Density of states near the Fermi level and Fermi velocity for a set of crystals of two elements

The table lists the density of states near the Fermi level and Fermi velocity of 12 crystals of two elements, calculated with PBEsol in Quantum ESPRESSO 7.5. Atomic positions and cell parameters were taken from earlier relaxations with PBE. The mean atomic mass is not a calculated result but follows directly from the chemical formula.

| crystal | structure | mean atomic mass (u) | DOS within 0.2 eV of the Fermi level (states/eV per atom) | mean Fermi velocity (×10⁵ m/s) |
|---|---|---|---|---|
| TiN | rock salt | 31 | 0.42 | 7.1 |
| MnO | rock salt | 35 | 0.46 | 3.6 |
| VSi | zinc blende | 40 | 1.36 | 1.9 |
| MgZn | WC type | 45 | 0.32 | 11.1 |
| Ti3Mn | Cmmm | 50 | 1.48 | 2.2 |
| Al2Pd | antifluorite | 53 | 0.39 | 10.6 |
| FeCo3 | C2/m | 58 | 0.94 | 3.1 |
| Fe3Pt | Cu3Au type | 91 | 1.10 | 3.2 |
| TaC | rock salt | 96 | 0.32 | 9.6 |
| WGe2 | I4/mmm | 110 | 0.31 | 4.6 |
| TaMo | Cmmm | 138 | 0.73 | 6.5 |
| BaPb | Cmcm | 172 | 0.43 | 3.8 |

In general, the Fermi velocity is lower where the density of states near the Fermi level is higher. Compared with WGe2, Al2Pd has a higher density of states near the Fermi level (0.39 states/eV per atom against 0.31 states/eV per atom) and nevertheless a higher Fermi velocity (10.6 ×10⁵ m/s against 4.6 ×10⁵ m/s).